### Mean nearest-neighbour distance and surface energy of films with (100) faces

Calculated mean nearest-neighbour distance and surface energy are tabulated for 9 films with (100) faces. Calculations were done with EAM in LAMMPS.

| crystal | crystal structure | film | mean nearest-neighbour distance (Å) | surface energy (J/m²) |
|---|---|---|---|---|
| MgPb(100) | Pmma | 8.0 Å | 3.2470 | 0.422 |
| ZrAl3(100) | I4/mmm | 7.9 Å | 2.8809 | 1.028 |
| TiAl2(100) | Cmmm | 7.9 Å | 2.8035 | 1.046 |
| AlAg(100) | P2/m | 8.6 Å | 2.7956 | 1.115 |
| TiTa(100) | Cmmm | 9.7 Å | 2.7918 | 1.935 |
| AuPd(100) | P4/nmm | 5.7 Å | 2.6965 | 1.357 |
| ReW4(100) | C2/m | 6.5 Å | 2.6595 | 2.927 |
| Ni5Pd(100) | C2/m | 12.4 Å | 2.5074 | 1.719 |
| FeNi(100) | P4/nmm | 6.2 Å | 2.4127 | 1.972 |

A tendency is seen: as the surface energy rises, the mean nearest-neighbour distance mostly falls. Compare TiTa(100) (surface energy 1.935 J/m², mean nearest-neighbour distance 2.7918 Å) with AuPd(100) (surface energy 1.357 J/m², mean nearest-neighbour distance 2.6965 Å). TiTa(100) has the higher surface energy, yet the larger mean nearest-neighbour distance. The highest surface energy is found for ReW4(100) (2.927 J/m²), the lowest for MgPb(100) (0.422 J/m²). Averaged over the 3 crystals that contain aluminium, the surface energy is 1.063 J/m². Over the remaining crystals it is 1.722 J/m².